Calculated defect formation energy and gap between filled and empty levels, point defects in crystals that contain aluminium

The following table holds defect formation energy and gap between filled and empty levels of 15 point defects in crystals that contain aluminium, as computed with PBE in Quantum ESPRESSO.

| crystal | crystal structure | defect | defect formation energy (eV) | gap between filled and empty levels (eV) |
|---|---|---|---|---|
| YAlO3 | R3 | Al-on-Y antisite (site 1 of 2), cell of 40 atoms | 3.2 | 3.94 |
| ScAlCS | Pmm2 | Al-on-Sc antisite, cell of 32 atoms | 0.8 | 0.70 |
| Al3In3As5P | Pmm2 | As vacancy (site 5 of 5), cell of 23 atoms | 3.6 | 0.00 |
| Al3Sb2As | P-4m2 | Sb vacancy (site 1 of 3), cell of 23 atoms | 3.2 | 0.00 |
| Al2In3As5 | Cm | Al interstitial, cell of 31 atoms | 2.7 | 0.00 |
| Al8Sb3As2P3 | P3m1 | Sb-on-Al antisite (next to 1 As and 3 Sb), cell of 48 atoms | 1.8 | 0.38 |
| AlIn3As4 | Pmm2 | Al-on-In antisite (site 1 of 2), cell of 32 atoms | -0.5 | 0.00 |
| AlGa3P4 | Pmm2 | P-on-Ga antisite (site 2 of 2), cell of 32 atoms | 2.7 | 0.31 |
| AlGaInAs3 | Cm | As vacancy (site 1 of 6), cell of 23 atoms | 2.7 | 0.00 |
| Al2Ga4P3N3 | P3m1 | P vacancy (site 3 of 3), cell of 35 atoms | 1.7 | 0.00 |
| AlSb | zinc blende | Li interstitial, cell of 33 atoms | 0.4 | 0.00 |
| Al2Ga4SbAs5 | P3m1 | As-on-Ga antisite (site 4 of 4), cell of 36 atoms | 1.8 | 0.00 |
| AlGaIn2O6 | R3 | O vacancy (site 1 of 2), cell of 39 atoms | 4.3 | 1.41 |
| Li2VAlO4 | P2/m | Li-on-Al antisite, cell of 32 atoms | 0.8 | 0.07 |
| AlGaInP3 | Cm | P vacancy (next to 1 Al, 1 Ga and 2 In), cell of 35 atoms | 2.8 | 0.00 |

The gap between filled and empty levels does not follow the defect formation energy in any clear way here. The defect formation energy is highest for the O vacancy in AlGaIn2O6 (4.3 eV) and lowest for the Al-on-In antisite in AlIn3As4 (-0.5 eV). We treat the defects as neutral and take their energies for atoms exchanged with the pure elements.